# Computed formation energy, density and lattice parameter a across crystals of space group F-43m that contain selenium

The table lists the formation energy, density and lattice parameter a of 10 crystals of space group F-43m that contain selenium, calculated with SevenNet-l3i5 in SevenNet. The mean atomic mass column is derived from each formula rather than computed.

```json
[
  {"crystal": "LiAlNi4Se8", "mean atomic mass (u)": 64, "formation energy (eV/atom)": -0.396, "density (g/cm³)": 5.49, "a (Å)": 10.29},
  {"crystal": "MgZnAl4Se8", "mean atomic mass (u)": 59, "formation energy (eV/atom)": -0.879, "density (g/cm³)": 4.41, "a (Å)": 10.77},
  {"crystal": "GaMo4Se8", "mean atomic mass (u)": 83, "formation energy (eV/atom)": -0.603, "density (g/cm³)": 6.59, "a (Å)": 10.30},
  {"crystal": "SrSeO4", "mean atomic mass (u)": 38, "formation energy (eV/atom)": -1.359, "density (g/cm³)": 3.58, "a (Å)": 7.54},
  {"crystal": "LiAlCo4Se8", "mean atomic mass (u)": 64, "formation energy (eV/atom)": -0.445, "density (g/cm³)": 5.68, "a (Å)": 10.18},
  {"crystal": "BaSeO4", "mean atomic mass (u)": 47, "formation energy (eV/atom)": -1.505, "density (g/cm³)": 4.11, "a (Å)": 7.68},
  {"crystal": "Cu8SeSO2", "mean atomic mass (u)": 54, "formation energy (eV/atom)": -0.124, "density (g/cm³)": 5.35, "a (Å)": 9.32},
  {"crystal": "Ga5CuSe8", "mean atomic mass (u)": 75, "formation energy (eV/atom)": -0.426, "density (g/cm³)": 5.53, "a (Å)": 10.78},
  {"crystal": "BaSrCrBiSe6", "mean atomic mass (u)": 96, "formation energy (eV/atom)": -0.826, "density (g/cm³)": 5.46, "a (Å)": 10.53},
  {"crystal": "In5CuSe8", "mean atomic mass (u)": 91, "formation energy (eV/atom)": -0.472, "density (g/cm³)": 5.69, "a (Å)": 11.40}
]
```

The mean atomic mass and the lattice parameter a mostly rise together across the table. The tendency fails for GaMo4Se8 and MgZnAl4Se8. Although GaMo4Se8 has the higher mean atomic mass, 83 u against 59 u, its lattice parameter a of 10.30 Å is smaller than the 10.77 Å of MgZnAl4Se8. The largest lattice parameter a in the table belongs to In5CuSe8, at 11.40 Å, and the smallest to SrSeO4, at 7.54 Å. A mean lattice parameter a of 8.18 Å holds for the 3 crystals that contain oxygen. The remaining ones average 10.61 Å.